Here we give the band gaps for 6 crystals of space group Pm-3m that contain sulfur. These are calculated values, obtained with PBE in Elk 10.4.9. The structures were not relaxed with the method used for these calculations. They come from an earlier relaxation with PBEsol. The mean atomic mass column needs no calculation, since it is fixed by the formula of each crystal.

```json
[
  {"crystal": "Na8SO3", "band gap (eV)": 1.85, "mean atomic mass (u)": 22.00},
  {"crystal": "Ca3CS", "band gap (eV)": 0.00, "mean atomic mass (u)": 32.86},
  {"crystal": "Sr4S3O", "band gap (eV)": 2.11, "mean atomic mass (u)": 57.83},
  {"crystal": "Sr4SO3", "band gap (eV)": 2.69, "mean atomic mass (u)": 53.82},
  {"crystal": "S", "band gap (eV)": 0.00, "mean atomic mass (u)": 32.06},
  {"crystal": "Na8S3O", "band gap (eV)": 2.13, "mean atomic mass (u)": 24.67}
]
```

With almost equal band gap, 2.11 eV for Sr4S3O and 2.13 eV for Na8S3O, the two crystals still differ clearly in mean atomic mass: 57.83 u and 24.67 u. Knowing the band gap of a crystal in this set tells us little about its mean atomic mass.